Table of net spin moment per atom, mean nearest-neighbour distance and degree of spin polarisation near the Fermi level for crystals of space group Pm that contain palladium

Below are 9 crystals of space group Pm that contain palladium. For each one the net spin moment per atom, mean nearest-neighbour distance and degree of spin polarisation near the Fermi level were calculated with PBEsol, using VASP 6.6.1.

| crystal | net moment per atom (μB) | mean nearest-neighbour distance (Å) | degree of spin polarisation (%) |
|---|---|---|---|
| CoAgPdSn | 0.32 | 2.6831 | 54.6 |
| Fe2NiPdB4 | 0.03 | 1.9635 | 22.6 |
| Co3Pd3Si2Ge | 0.22 | 2.3029 | 45.0 |
| CoPd4PtSi3 | 0.09 | 2.4133 | 40.0 |
| Co2Pd5Pt | 0.72 | 2.5964 | 55.2 |
| CoPd3Pt2Si3 | 0.10 | 2.3952 | 56.5 |
| Co6NiPd | 1.36 | 2.4405 | 74.0 |
| CoPd | 1.06 | 2.5308 | 71.0 |
| VNi2Pd3SiGe2 | 0.15 | 2.3916 | 17.9 |

Sort the crystals by mean nearest-neighbour distance. The net spin moment per atom then mostly grows as well. So a larger mean nearest-neighbour distance tends to mean a larger net spin moment per atom. Not every pair follows the trend. Take CoAgPdSn and Co6NiPd, with a mean nearest-neighbour distance of 2.6831 Å and 2.4405 Å. The net spin moment per atom values are 0.32 μB and 1.36 μB. So the net spin moment per atom of CoAgPdSn is smaller, against the trend. CoPd4PtSi3 and Co6NiPd are almost alike in mean nearest-neighbour distance, with 2.4133 Å and 2.4405 Å. In net spin moment per atom they are clearly apart, with 0.09 μB and 1.36 μB. The mean nearest-neighbour distance ranges from 1.9635 Å for Fe2NiPdB4 to 2.6831 Å for CoAgPdSn.